This brief covers 11 crystals that contain aluminium. Their elastic constant C11, mean nearest-neighbour distance and elastic constant C33, as listed in the table, were calculated with PET-OMAD-S in UPET.

\begin{tabular}{lrrrr}
\hline
crystal & structure & C11 (GPa) & mean nearest-neighbour distance (Å) & C33 (GPa) \\
\hline
InAlSb2 & P-4m2 & 84.7 & 2.713 & 67.0 \\
Al2InPt & P-3m1 & 117.3 & 2.571 & 187.1 \\
Nb3AlPtMo3 & R3 & 321.6 & 2.554 & 308.4 \\
MgAl2Se2S2 & I4\_1md & 104.5 & 2.460 & 91.7 \\
AlGaIn2S6 & R3 & 139.3 & 2.433 & 129.1 \\
Al6SbAs2P3 & P3m1 & 116.3 & 2.414 & 143.2 \\
AlW2N & P6\_3/mmc & 372.9 & 2.314 & 408.3 \\
Al4Ga2P5N & P3m1 & 135.7 & 2.245 & 182.3 \\
TaAlSiC & R3m & 278.1 & 2.239 & 316.3 \\
V3Al2WC2 & P3m1 & 315.2 & 2.193 & 328.3 \\
AlGa2N3 & P3m1 & 354.2 & 1.919 & 380.9 \\
\hline
\end{tabular}

Of all entries, the elastic constant C33 is highest for AlW2N, at 408.3 GPa, and lowest for InAlSb2, at 67.0 GPa. As a rule, though not without exception, the crystals with a higher elastic constant C33 also show a higher elastic constant C11.

Al2InPt and AlGaIn2S6 run against this tendency. The elastic constant C33 of Al2InPt is higher (187.1 GPa against 129.1 GPa), yet its elastic constant C11 is lower (117.3 GPa against 139.3 GPa). Separating the table into the 3 crystals that contain indium and the rest gives mean values of elastic constant C33 of 127.7 GPa and 269.9 GPa, respectively.